### Calculated isotopically pure lattice thermal conductivity at 300 K, mean nearest-neighbour distance and density of crystals that contain indium

The table lists the isotopically pure lattice thermal conductivity at 300 K, mean nearest-neighbour distance and density of 12 crystals that contain indium, calculated with r2SCAN in the unnamed code. The formula alone fixes the mean atomic mass, so it is not a result of the calculations.

| crystal | lattice thermal conductivity at 300 K, single isotopes (W/(m K)) | mean nearest-neighbour distance (Å) | mean atomic mass (u) | density (g/cm³) |
|---|---|---|---|---|
| AlIn2P3 (Imm2) | 33 | 2.4303 | 58.26 | 4.1 |
| GaIn3N4 (P3m1) | 58 | 2.0743 | 58.78 | 6.7 |
| GaIn5N6 (P3m1) | 51 | 2.1026 | 60.66 | 6.8 |
| AlIn2As3 (Imm2) | 19 | 2.5181 | 80.23 | 5.0 |
| In4SbP3 (P-43m) | 20 | 2.6098 | 84.25 | 5.0 |
| GaIn3As4 (P3m1) | 16 | 2.5722 | 89.23 | 5.5 |
| GaIn5As6 (P3m1) | 16 | 2.5956 | 91.11 | 5.5 |
| In2SbP (P-4m2) | 15 | 2.6561 | 95.59 | 5.3 |
| AlIn2Sb3 (Imm2) | 14 | 2.7276 | 103.65 | 5.2 |
| In4Sb3P (P-43m) | 12 | 2.6975 | 106.94 | 5.4 |
| GaIn5Sb6 (P3m1) | 10 | 2.7932 | 114.53 | 5.6 |
| InSb (wurtzite) | 14 | 2.8364 | 118.29 | 5.6 |

The isotopically pure lattice thermal conductivity at 300 K mostly falls as the mean atomic mass rises: a higher mean atomic mass tends to mean a lower isotopically pure lattice thermal conductivity at 300 K. Against this tendency, InSb has a higher mean atomic mass than In4Sb3P (118.29 u against 106.94 u) and yet a higher isotopically pure lattice thermal conductivity at 300 K (14 W/(m K) against 12 W/(m K)). AlIn2P3 and GaIn3N4 have nearly the same mean atomic mass, 58.26 u and 58.78 u, but clearly different isotopically pure lattice thermal conductivities at 300 K, 33 W/(m K) and 58 W/(m K).